## Formation energy and elastic constant C11 in a set of crystals of space group P4/nmm

All of the numbers in the following table come from calculations with MACE-MPA-0, run in MACE 0.3.16. They give the formation energy and elastic constant C11 of 16 crystals of space group P4/nmm.

| crystal | formation energy (eV/atom) | C11 (GPa) |
|---|---|---|
| CoCu | 0.113 | 194.2 |
| NiWGe | 0.019 | 227.0 |
| NaSnP | −0.058 | 16.4 |
| TaNiGe | −0.161 | 136.1 |
| PdMoGe | −0.206 | 138.6 |
| CrWN | −0.222 | 461.2 |
| Ta2Ni3 | −0.284 | 225.8 |
| TaPtGe | −0.345 | 97.0 |
| Pd2PtIrGe2 | −0.352 | 178.7 |
| SrGeN2 | −0.423 | 135.8 |
| ZrPtGe2 | −0.651 | 230.2 |
| LaMgBiSb | −0.716 | 82.8 |
| TiNiSi | −0.798 | 204.8 |
| LaPdBiSb | −0.865 | 102.9 |
| YScSb | −0.881 | 108.5 |
| LaCoPS | −1.129 | 158.0 |

Sorting the table by elastic constant C11 leaves the values of formation energy in no recognisable order, so the two appear unrelated in this set. Of all the crystals listed, CrWN has the highest elastic constant C11 (461.2 GPa) and NaSnP the lowest (16.4 GPa). Two crystals can be alike in one property and quite different in another. NiWGe and ZrPtGe2 have nearly the same elastic constant C11, 227.0 GPa and 230.2 GPa, but their formation energy differs clearly, at 0.019 eV/atom and −0.651 eV/atom.